### Mean nearest-neighbour distance and density for crystals of three elements

Calculated values of mean nearest-neighbour distance and density are reported here for 16 crystals of three elements. They were obtained with UPET at the PET-MAD-S 1.6 level. We note that the mean atomic mass follows from the composition and was not computed.

| crystal | mean atomic mass (u) | mean nearest-neighbour distance (Å) | density (g/cm³) |
|---|---|---|---|
| KTlCl2 (P-3m1) | 78.59 | 3.1657 | 4.043 |
| In3Sb2P (I4/mmm) | 103.16 | 2.8199 | 6.660 |
| SrAu2Ge2 (I4/mmm) | 125.36 | 2.7465 | 9.719 |
| Zr3W3Sb2 (R32) | 133.59 | 2.7340 | 11.733 |
| Cu3Ag3Sn2 (R3m) | 93.96 | 2.7250 | 9.456 |
| Hg6As3P (R-3m) | 145.93 | 2.7222 | 9.176 |
| Tl3Se3N (R3m) | 123.44 | 2.4789 | 7.743 |
| TlNi2S2 (I4/mmm) | 77.18 | 2.4520 | 7.031 |
| Na3YF6 (P2_1/c) | 27.19 | 2.1898 | 3.216 |
| Sc3InN4 (Pmm2) | 38.21 | 2.1381 | 4.638 |
| TiNbC (R3m) | 50.93 | 2.1338 | 6.188 |
| NaSbO3 (Pnma) | 38.55 | 2.0417 | 5.665 |
| Ga2CdO4 (spinel) | 45.12 | 2.0276 | 6.568 |
| B2AsP (Cm) | 31.88 | 1.9926 | 4.182 |
| TiSiC2 (P3m1) | 24.99 | 1.9199 | 3.543 |
| NaAlH4 (I4_1/a) | 9.00 | 1.7534 | 1.314 |

The values of mean nearest-neighbour distance span the interval between 1.7534 Å, for NaAlH4, and 3.1657 Å, for KTlCl2. There is a broad tendency for the mean nearest-neighbour distance to increase with the mean atomic mass: entries with a higher mean atomic mass mostly show a larger mean nearest-neighbour distance. The trend does not hold for Hg6As3P and KTlCl2. The mean atomic mass is higher for Hg6As3P (145.93 u) than for KTlCl2 (78.59 u), but the mean nearest-neighbour distance of Hg6As3P, 2.7222 Å, is smaller than the 3.1657 Å of KTlCl2. KTlCl2 and TlNi2S2 have almost the same mean atomic mass (78.59 u and 77.18 u) but clearly different values of mean nearest-neighbour distance (3.1657 Å and 2.4520 Å).